### Computed minimum direct gap and electron affinity for a set of films with (11-20) faces that contain germanium

In what follows, 16 films with (11-20) faces that contain germanium are compared by their minimum direct gap and electron affinity, all calculated with PBE in CP2K 2026.2. Structural relaxation preceded these calculations and was done with PBEsol.

| crystal | crystal structure | film | minimum direct gap (eV) | electron affinity (eV) |
|---|---|---|---|---|
| Si3Ge2C(11-20) | P3m1 | 3.6 Å | 0.725 | 4.34 |
| MgGeN2(11-20) | R-3m | 7.4 Å | 0.240 | 4.01 |
| SiGe2(11-20) | P3m1 | 7.9 Å, H-capped | 1.220 | 3.30 |
| Si3Ge(11-20) | R3m | 11.6 Å, H-capped | 1.067 | 3.53 |
| SiGe2Sn(11-20) | P3m1 | 4.1 Å, H-capped | 2.932 | 2.88 |
| Mg4SiGe(11-20) | R-3m | 4.5 Å | 0.452 | 3.32 |
| Ge3C(11-20) | P3m1 | 3.6 Å | 0.457 | 4.23 |
| SiGe3(11-20) | P3m1 | 7.9 Å, H-capped | 1.761 | 3.30 |
| Si5Ge(11-20) | P3m1 | 3.9 Å, H-capped | 2.181 | 2.90 |
| ZnGeAs2(11-20) | R3m | 4.0 Å | 1.141 | 4.33 |
| Ge2TeSe(11-20) | R3m | 8.1 Å | 0.746 | 4.17 |
| Si2Ge(11-20) | P3m1 | 5.8 Å, H-capped | 1.649 | 3.17 |
| SiGe(11-20) | P3m1 | 7.8 Å, H-capped | 1.217 | 3.36 |
| Ge(11-20) | R-3 | 12.3 Å, H-capped | 0.487 | 3.95 |
| Si2GeSn(11-20) | R3m | 8.2 Å, H-capped | 1.327 | 3.31 |
| ZnGeN2(11-20) | P3m1 | 7.9 Å | 0.177 | 5.01 |

Across the table, the minimum direct gap is largest for SiGe2Sn(11-20) (2.932 eV) and smallest for ZnGeN2(11-20) (0.177 eV). As a rule, the minimum direct gap tends to be smaller where the electron affinity is larger. Against this tendency, ZnGeAs2(11-20) has a larger electron affinity than Mg4SiGe(11-20) (4.33 eV against 3.32 eV) but a larger minimum direct gap (1.141 eV against 0.452 eV). A further exception is found for Si3Ge2C(11-20) and MgGeN2(11-20). Si3Ge2C(11-20) has the larger electron affinity (4.34 eV against 4.01 eV), yet its minimum direct gap of 0.725 eV is larger than the 0.240 eV of MgGeN2(11-20).